The table covers 10 crystals that contain copper. Their mean nearest-neighbour distance, degree of spin polarisation near the Fermi level, product of resistivity and mean free path and formation energy were obtained from calculations with PBEsol in VASP.

| crystal | structure | mean nearest-neighbour distance (Å) | degree of spin polarisation (%) | resistivity × mean free path (×10⁻¹⁶ Ω m²) | formation energy (eV/atom) |
|---|---|---|---|---|---|
| TiAlCu | Imma | 2.59 | 16.9 | 12.5 | −0.3197 |
| CoCu2Ag | R3m | 2.53 | 56.6 | 8.3 | 0.2282 |
| CoCu2Ag | P-6m2 | 2.52 | 51.9 | 8.4 | 0.2159 |
| Co2CuAg | P-6m2 | 2.52 | 70.1 | 7.1 | 0.3494 |
| TiAlNiCu | P4mm | 2.51 | 8.1 | 8.5 | −0.3696 |
| CoCu2Pt | Pmmm | 2.51 | 70.9 | 7.6 | 0.0610 |
| AlCoCu2 | P3m1 | 2.47 | 39.1 | 9.2 | −0.0177 |
| NiCu | P-3m1 | 2.46 | 61.8 | 6.5 | 0.0278 |
| CoNiCu2 | P4mm | 2.44 | 53.6 | 8.3 | 0.0474 |
| CoNi2Cu | R3m | 2.44 | 64.0 | 6.4 | 0.0364 |

Where the degree of spin polarisation near the Fermi level is higher, the product of resistivity and mean free path is usually smaller. CoCu2Pt has a higher degree of spin polarisation near the Fermi level than NiCu, 70.9 % against 61.8 %, but a larger product of resistivity and mean free path, 7.6 ×10⁻¹⁶ Ω m² against 6.5 ×10⁻¹⁶ Ω m². This runs against the trend. The mean product of resistivity and mean free path is 10.1 ×10⁻¹⁶ Ω m² for the 3 crystals that contain aluminium and 7.5 ×10⁻¹⁶ Ω m² for all others.